The table below lists the minimum direct gaps of 9 crystals of space group R-3c, as calculated with r2SCAN in VASP. The structural parameters on which these values rest were obtained in an earlier relaxation with PBEsol. Unlike the other columns, the mean atomic mass is obtained from the formula alone and not from the calculations.

| crystal | mean atomic mass (u) | minimum direct gap (eV) |
|---|---|---|
| ScBO3 | 20.75 | 4.89 |
| Al2S3 | 30.03 | 3.22 |
| MgTiO3 | 24.03 | 2.87 |
| Ca4PtO6 | 41.04 | 2.86 |
| LiZn3SbO6 | 38.26 | 2.13 |
| Ga2S3 | 47.13 | 1.36 |
| In2S3 | 65.16 | 1.36 |
| Rh2O3 | 50.76 | 1.22 |
| YAlSe3 | 70.56 | 1.09 |

Among the crystals listed, ScBO3 has the largest minimum direct gap, at 4.89 eV, and YAlSe3 the smallest, at 1.09 eV. A tendency can be seen for the minimum direct gap to be smaller in those crystals whose mean atomic mass is higher. The tendency does not hold for Al2S3 and MgTiO3. With a mean atomic mass of 30.03 u, Al2S3 exceeds MgTiO3 (24.03 u) in this respect, but its minimum direct gap of 3.22 eV is larger than that of MgTiO3, which is 2.87 eV.